The table below listed the mean nearest-neighbour distance, density of states near the Fermi level and surface energy of 7 films with (010) faces, all calculated with r2SCAN in VASP.

| crystal | crystal structure | film | mean nearest-neighbour distance (Å) | DOS within 0.2 eV of the Fermi level (states/eV per atom) | surface energy (J/m²) |
|---|---|---|---|---|---|
| HfWO4(010) | Cmmm | 6.9 Å | 1.956 | 0.4 | 1.0 |
| ZrGa2(010) | Cmmm | 6.4 Å | 2.810 | 0.3 | 1.2 |
| PdPtSi2(010) | P2_1/m | 3.6 Å | 2.405 | 0.6 | 1.3 |
| ZrNb2CN2(010) | Immm | 4.5 Å | 2.158 | 0.4 | 1.4 |
| Al3CoNiCu(010) | Amm2 | 4.1 Å | 2.455 | 0.5 | 1.7 |
| Ti3MoN2(010) | Imm2 | 6.2 Å | 2.014 | 0.8 | 2.0 |
| HfTiN(010) | Cmmm | 7.5 Å | 2.121 | 0.8 | 2.8 |

We split the table into the 3 crystals that contain nitrogen and the others. The mean density of states near the Fermi level was 0.7 states/eV per atom for the first group and 0.5 states/eV per atom for the second. When the crystals were compared by surface energy and by density of states near the Fermi level, a higher surface energy was mostly matched by a higher density of states near the Fermi level. One exception was ZrGa2(010). Its surface energy of 1.2 J/m² was higher than the 1.0 J/m² of HfWO4(010), but its density of states near the Fermi level of 0.3 states/eV per atom was lower than the 0.4 states/eV per atom of HfWO4(010).